Change in volume per atom and distance to the site's neighbours across point defects in crystals that contain copper

Here we give the change in volume per atom and distance to the site's neighbours for 12 point defects in crystals that contain copper. These are calculated values, obtained with PET-OMat-S in UPET 0.3.1.

\begin{tabular}{lrrrr}
\hline
crystal & crystal structure & defect & change in volume (\%) & mean distance to neighbours (Å) \\
\hline
CsCuC2 & P4\_2/mmc & P-doped, cell of 32 atoms & 1.37 & 1.61 \\
LaCuO2 & R-3m & 12.5\% Zn & 0.46 & 1.78 \\
Cu2PbO2 & C2/c & 12.5\% Zn & 1.51 & 1.90 \\
AlInCu2O4 & P-3m1 & Cd-doped, cell of 32 atoms & 1.82 & 2.10 \\
CuBiSeO & P4/nmm & As-doped, cell of 32 atoms & -0.10 & 2.48 \\
Cu3AsS4 & P-43m & Cd-doped, cell of 32 atoms & 2.86 & 2.53 \\
Al5Co2NiCu2 & P4mm & 10\% Si & -0.74 & 2.66 \\
Al2CuPt & P4/mmm & 25\% Ir & -0.71 & 2.70 \\
GaCuSeS & Cc & I-doped, +0.75\% biaxial strain in the (001) plane, cell of 32 atoms & 2.64 & 2.76 \\
Th8Cd3Cu & P422 & Al-doped, cell of 24 atoms & -0.67 & 2.80 \\
Al7Co4Cu3 & P3m1 & 11.1\% Cd & 2.18 & 2.84 \\
MgAl2Cu & Cmcm & Li-doped, cell of 48 atoms & -0.27 & 2.98 \\
\hline
\end{tabular}

At the two ends of the change in volume per atom range stand Cd-doped Cu3AsS4, at the top with 2.86 %, and Al5Co2NiCu2 with 10% Si, at the bottom with -0.74 %. No clear relation between change in volume per atom and distance to the site's neighbours shows up in this table.